**Table of shear modulus, maximum zone-centre phonon frequency without LO shift, longitudinal speed of sound and density: crystals that contain lithium**

The table lists the shear modulus, maximum zone-centre phonon frequency without LO shift, longitudinal speed of sound and density of 12 crystals that contain lithium, calculated with MACE-MPA-0 in MACE 0.3.16.

| crystal | shear modulus (GPa) | max. phonon at Γ, no LO shift (cm⁻¹) | longitudinal speed of sound (km/s) | density (g/cm³) |
|---|---|---|---|---|
| Li2O (antifluorite) | 57.54 | 445 | 9.065 | 1.96 |
| NaLiMn2S4 (Pm) | 6.49 | 437 | 3.776 | 2.54 |
| Li2NbVO6 (Amm2) | 17.03 | 891 | 5.282 | 3.01 |
| Li8TiSnO8 (Amm2) | 42.21 | 702 | 6.742 | 3.02 |
| Li4SnO4 (P-1) | 40.26 | 648 | 5.992 | 3.57 |
| CaLi4ZnSn2 (R-3m) | 10.17 | 337 | 3.250 | 3.86 |
| Li2ZrMoO6 (R3) | 56.97 | 855 | 6.312 | 4.38 |
| LiCrAsBr (P3m1) | 19.20 | 265 | 3.864 | 4.49 |
| LiGa3As2Se2 (P-4m2) | 23.11 | 350 | 4.050 | 4.57 |
| Li2InNi (F-43m) | 27.77 | 386 | 4.224 | 5.16 |
| Li2GaInO4 (C2/m) | 55.37 | 541 | 5.693 | 5.28 |
| LiGaNi3Cu3 (Amm2) | 45.94 | 416 | 4.810 | 7.85 |

The maximum zone-centre phonon frequency without LO shift and the longitudinal speed of sound mostly rise together across the table. Compare Li2NbVO6 with Li2O: the maximum zone-centre phonon frequency without LO shift is 891 cm⁻¹ against 445 cm⁻¹, while the longitudinal speed of sound is 5.282 km/s against 9.065 km/s, so Li2NbVO6 has the lower longitudinal speed of sound despite the higher maximum zone-centre phonon frequency without LO shift. For the rest of the table the mean maximum zone-centre phonon frequency without LO shift is 365 cm⁻¹, compared with 680 cm⁻¹ for the 6 crystals that contain oxygen. Li2NbVO6 has the highest maximum zone-centre phonon frequency without LO shift, 891 cm⁻¹, while LiCrAsBr has the lowest, 265 cm⁻¹. Li2O and NaLiMn2S4 match closely in maximum zone-centre phonon frequency without LO shift (445 cm⁻¹, 437 cm⁻¹) yet not in longitudinal speed of sound (9.065 km/s, 3.776 km/s).